Calculated volume per atom, density of states near the Fermi level and maximum zone-centre phonon frequency without LO shift for crystals that contain nickel

For 6 crystals that contain nickel, the table gives the volume per atom, density of states near the Fermi level and maximum zone-centre phonon frequency without LO shift as calculated with optB88-vdW in CP2K. The mean atomic mass follows from the chemical formula alone and did not need any calculation.

```
crystal,mean atomic mass (u),volume per atom (Å³),DOS within 0.2 eV of the Fermi level (states/eV per atom),"max. phonon at Γ, no LO shift (cm⁻¹)"
Al2NiPt (P4/mmm),77,13.43,0.4,370.5
Zn2NiPd (Pmmm),74,13.39,0.3,230.7
NiSi2 (fluorite),38,13.63,0.3,303.0
AlNi (CsCl type),43,12.04,0.4,278.2
LuNi2Si2 (I4/mmm),70,14.56,0.6,421.5
ZnNi (CsCl type),62,12.13,0.6,231.1
```

- Looking at the volume per atom column, the largest value belongs to LuNi2Si2 (14.56 Å³) and the smallest to AlNi (12.04 Å³).
- A higher maximum zone-centre phonon frequency without LO shift mostly goes with a larger volume per atom in this table.
- AlNi goes against this tendency. Its maximum zone-centre phonon frequency without LO shift is higher than that of Zn2NiPd (278.2 cm⁻¹ against 230.7 cm⁻¹), yet its volume per atom, 12.04 Å³, is smaller than the 13.39 Å³ of Zn2NiPd.